### Electron affinity and energy above the bulk in sheets that contain bromine

Below you find the electron affinity and energy above the bulk of 20 sheets that contain bromine. None of these values were measured. They were calculated with PBE+D3(BJ) in Quantum ESPRESSO.

<table>
<tr><th>crystal</th><th>form</th><th>electron affinity (eV)</th><th>energy above the bulk (J/m²)</th></tr>
<tr><td>SbBr3</td><td>2 layers</td><td>4.2</td><td>0.2</td></tr>
<tr><td>LiInI2Br2</td><td>single layer</td><td>5.0</td><td>0.2</td></tr>
<tr><td>AuBr</td><td>2 layers</td><td>3.7</td><td>0.3</td></tr>
<tr><td>In2PBr</td><td>2 layers</td><td>5.3</td><td>0.2</td></tr>
<tr><td>BiBr3</td><td>single layer</td><td>4.2</td><td>0.2</td></tr>
<tr><td>Mg2SnBr6</td><td>single layer</td><td>3.4</td><td>0.2</td></tr>
<tr><td>Sb2S2IBr</td><td>2 layers</td><td>4.0</td><td>0.5</td></tr>
<tr><td>ZnSnBr6</td><td>2 layers</td><td>5.2</td><td>0.2</td></tr>
<tr><td>Mg2Br3Cl</td><td>single layer</td><td>2.4</td><td>0.2</td></tr>
<tr><td>Sn2BrN</td><td>2 layers</td><td>4.9</td><td>0.3</td></tr>
<tr><td>Mg2BrCl3</td><td>2 layers</td><td>2.4</td><td>0.2</td></tr>
<tr><td>AlBr3</td><td>2 layers</td><td>3.2</td><td>0.2</td></tr>
<tr><td>Cd3HgBr3Cl5</td><td>single layer</td><td>4.7</td><td>0.2</td></tr>
<tr><td>InBrO</td><td>2 layers</td><td>5.0</td><td>0.2</td></tr>
<tr><td>CdHgBr4</td><td>single layer</td><td>4.8</td><td>0.2</td></tr>
<tr><td>BiSbBr6</td><td>3 layers</td><td>4.2</td><td>0.2</td></tr>
<tr><td>ZnCdBr2Cl2</td><td>2 layers</td><td>3.9</td><td>0.2</td></tr>
<tr><td>GaCuBr4</td><td>single layer</td><td>4.7</td><td>0.2</td></tr>
<tr><td>ZnCdBr4</td><td>single layer</td><td>3.7</td><td>0.2</td></tr>
<tr><td>CdBr2</td><td>3 layers</td><td>4.2</td><td>0.2</td></tr>
</table>

The energy above the bulk and the electron affinity do not follow each other in any clear way. Knowing one does not tell you the other in this table. Take the 3 crystals that contain magnesium. Their electron affinity averages 2.7 eV. The other crystals average 4.4 eV.